The table lists the density of states at the Fermi level and bulk modulus of 6 crystals of space group Pm-3m, calculated with r2SCAN in the unnamed plane-wave code.

<table>
<tr><th>crystal</th><th>DOS at the Fermi level (states/eV per atom)</th><th>bulk modulus (GPa)</th></tr>
<tr><td>YB6</td><td>0.1</td><td>179</td></tr>
<tr><td>LaB6</td><td>0.1</td><td>180</td></tr>
<tr><td>GdB6</td><td>0.1</td><td>179</td></tr>
<tr><td>Hf3NbC4</td><td>0.2</td><td>263</td></tr>
<tr><td>Ta3NbC4</td><td>0.3</td><td>333</td></tr>
<tr><td>NbV3C4</td><td>0.5</td><td>312</td></tr>
</table>

- The 3 crystals that contain niobium have a mean density of states at the Fermi level of 0.3 states/eV per atom, compared with 0.1 states/eV per atom for the others.
- A higher density of states at the Fermi level generally goes with a higher bulk modulus, although not in every case.
- The tendency does not hold for NbV3C4 and Ta3NbC4. Although NbV3C4 has a higher density of states at the Fermi level, 0.5 states/eV per atom compared with 0.3 states/eV per atom, its bulk modulus of 312 GPa is lower than the 333 GPa of Ta3NbC4.